# Computed maximum instantaneous d-shell moment and maximum lasting d-shell moment of selected crystals that contain aluminium

The calculations used PBEsol+DMFT as implemented in w2dynamics. They were carried out for 11 crystals that contain aluminium. The table gives the resulting maximum instantaneous d-shell moment and maximum lasting d-shell moment. The calculations used structures relaxed earlier with r2SCAN. The calculations assume a paramagnet at 600 K. Mean atomic masses come from the formulas alone. No calculation was needed for them.

```
crystal     structure  max. instantaneous moment of a d shell (μB)  mean atomic mass (u)  max. lasting moment of a d shell (μB)
AlCo2Si2        P-3m1                                        1.284                 40.20                                    0.1
Al2W3Mo3          R32                                        1.736                111.67                                    0.1
TaAlMoC        P6_3mc                                        1.747                 78.97                                    0.1
Ti2AlW         P4/mmm                                        1.613                 76.64                                    0.1
AlCoGe           Imma                                        1.329                 52.85                                    0.1
V2AlC            R-3m                                        1.802                 35.22                                    0.2
TiAl2Ni        P4/mmm                                        1.656                 40.13                                    0.2
Al3W2MoO12       C2/m                                        1.611                 40.92                                    0.7
Cr5AlSi4       P4/mmm                                        2.707                 39.93                                    2.0
ZnAlFe2Co4     P4/nmm                                        2.736                 54.97                                    2.5
AlFe2Co4Ge     P4/nmm                                        2.769                 55.88                                    2.6
```

Sorted by maximum instantaneous d-shell moment, the table starts with AlCo2Si2 at 1.284 μB. It ends with AlFe2Co4Ge at 2.769 μB. Where the maximum lasting d-shell moment is larger, the maximum instantaneous d-shell moment is mostly larger too. An exception appears with Al3W2MoO12 and TaAlMoC. With 0.7 μB, Al3W2MoO12 has the larger maximum lasting d-shell moment, while TaAlMoC has 0.1 μB. The maximum instantaneous d-shell moment of Al3W2MoO12, 1.611 μB, is smaller than the 1.747 μB of TaAlMoC.

Calculations of this kind leave open whether each crystal can be made. Some of the crystals exist only on paper.